Crystals that contain tungsten: density, volume per atom and formation energy

The following table contains calculated values: the density, volume per atom and formation energy of 15 crystals that contain tungsten, obtained with PW91 in VASP 6.6.1.

| crystal | density (g/cm³) | volume per atom (Å³) | formation energy (eV/atom) |
|---|---|---|---|
| WBiSb (Pmn2_1) | 11.07 | 25.726 | 0.556 |
| WBiAs (Pmn2_1) | 11.26 | 22.992 | 0.407 |
| W2MoGe6 (C222) | 10.65 | 15.575 | 0.089 |
| ZrW2Mo (P2/m) | 13.45 | 17.127 | 0.071 |
| W2MoSiGe5 (C2) | 10.34 | 15.256 | 0.044 |
| W5Mo (Cmmm) | 17.36 | 16.187 | 0.002 |
| Ta3W (P4/mmm) | 17.06 | 17.682 | -0.041 |
| TaW5 (Cmmm) | 18.44 | 16.515 | -0.041 |
| W2MoSi3Ge3 (C2) | 9.68 | 14.600 | -0.067 |
| W2MoSi4Ge2 (C2) | 9.31 | 14.292 | -0.135 |
| Al5CuWMo (P4/mmm) | 6.70 | 14.812 | -0.217 |
| WN (NiAs type) | 16.04 | 10.238 | -0.239 |
| W2MoSi6 (C222) | 8.54 | 13.662 | -0.295 |
| TiNbW3N5 (P3m1) | 12.16 | 10.412 | -0.654 |
| Ta2WN3 (P-6) | 14.26 | 11.409 | -0.789 |

WBiSb shows the highest formation energy in the table (0.556 eV/atom), while the lowest belongs to Ta2WN3 (-0.789 eV/atom). A tendency can be seen in the table: a higher formation energy mostly comes with a larger volume per atom.

W2MoGe6 and Ta3W form an exception: with formation energy values of 0.089 eV/atom and -0.041 eV/atom, the volume per atom of W2MoGe6 (15.575 Å³) is smaller than that of Ta3W (17.682 Å³). Comparing W2MoSiGe5 with TaW5 yields one more exception: the formation energy is higher for W2MoSiGe5 (0.044 eV/atom) than for TaW5 (-0.041 eV/atom), but the volume per atom of W2MoSiGe5 (15.256 Å³) is smaller than that of TaW5 (16.515 Å³). For the 3 crystals that contain nitrogen, the formation energy averages -0.561 eV/atom, against 0.031 eV/atom for the other crystals.